Calculated volume per atom and density for 11 crystals of two elements are given in the table. The calculations used PBEsol as implemented in VASP. For clarity, the mean atomic mass is derived from the formula and is not a calculated result.

| crystal | structure | volume per atom (Å³) | density (g/cm³) | mean atomic mass (u) |
|---|---|---|---|---|
| NaI | P2_13 | 32.83 | 3.8 | 75 |
| NaTl | Fd-3m | 26.06 | 7.2 | 114 |
| HgSe2 | Pa-3 | 25.21 | 7.9 | 120 |
| InHg | WC type | 24.75 | 10.6 | 158 |
| YHf3 | Cu3Au type | 23.13 | 11.2 | 156 |
| MgZn3 | P-6m2 | 16.00 | 5.7 | 55 |
| Pt3Ge2 | Cmcm | 15.98 | 15.2 | 146 |
| Al2Cu | P6/mmm | 15.17 | 4.3 | 39 |
| Cu3N | ReO3 type | 13.39 | 6.3 | 51 |
| FeSi2 | P4/mmm | 12.21 | 5.1 | 37 |
| Si3N4 | P-43m | 9.89 | 3.4 | 20 |

On the whole, the volume per atom follows the mean atomic mass: where the mean atomic mass is higher, the volume per atom is usually larger too. Compare YHf3 with NaI. The mean atomic mass is 156 u for YHf3 and 75 u for NaI, so it is higher for YHf3, yet the volume per atom of YHf3, 23.13 Å³, is smaller than the 32.83 Å³ of NaI.

A comparison of InHg with NaTl also runs against the trend. With 158 u against 114 u, InHg has the higher mean atomic mass, but its volume per atom of 24.75 Å³ is smaller than that of NaTl, which is 26.06 Å³. The volume per atom ranges from 9.89 Å³ for Si3N4 to 32.83 Å³ for NaI.